Notes on distance to the site's neighbours, change in volume per atom and substitution energy in point defects in crystals that contain silicon

The table lists distance to the site's neighbours, change in volume per atom and substitution energy for 10 point defects in crystals that contain silicon, all calculated with PBE in CP2K 2026.2.

| crystal | crystal structure | defect | mean distance to neighbours (Å) | change in volume (%) | substitution energy (eV) |
|---|---|---|---|---|---|
| SiGe5 | R3 | As-doped, cell of 24 atoms | 2.5596 | 1.68 | 0.15 |
| Si3Ge5 | P3m1 | As-doped, cell of 32 atoms | 2.5084 | 0.56 | 0.34 |
| CoCuSi4 | R-3m | As-doped, +4.5% biaxial strain in the (0001) plane, cell of 24 atoms | 2.6796 | 0.60 | 0.37 |
| Si7Ge | P-43m | As-doped, cell of 32 atoms | 2.4510 | -0.33 | 0.40 |
| Si2Ge | P3m1 | As-doped, cell of 24 atoms | 2.4990 | 0.57 | 0.41 |
| Si | diamond | As-doped, cell of 32 atoms | 2.4447 | 0.08 | 0.51 |
| SiGe | P-6m2 | B-doped, cell of 32 atoms | 2.1309 | -2.91 | 0.78 |
| Si5Ge3 | P3m1 | Sb-doped, −3% biaxial strain in the (0001) plane, cell of 32 atoms | 2.5823 | 0.99 | 1.27 |
| Si3GeO8 | P2/m | B-doped, cell of 48 atoms | 1.9529 | 0.87 | 4.99 |
| HfSiO4 | F-43m | Ag-doped, cell of 24 atoms | 1.9756 | -2.66 | 11.98 |

Most crystals with a higher substitution energy have a smaller distance to the site's neighbours, but the trend is not strict. Compare Sb-doped Si5Ge3 with As-doped Si7Ge: Sb-doped Si5Ge3 has the higher substitution energy (1.27 eV against 0.40 eV) but the larger distance to the site's neighbours (2.5823 Å against 2.4510 Å). Neutral defects only, with energies taken relative to the pure elements as the source and sink of atoms.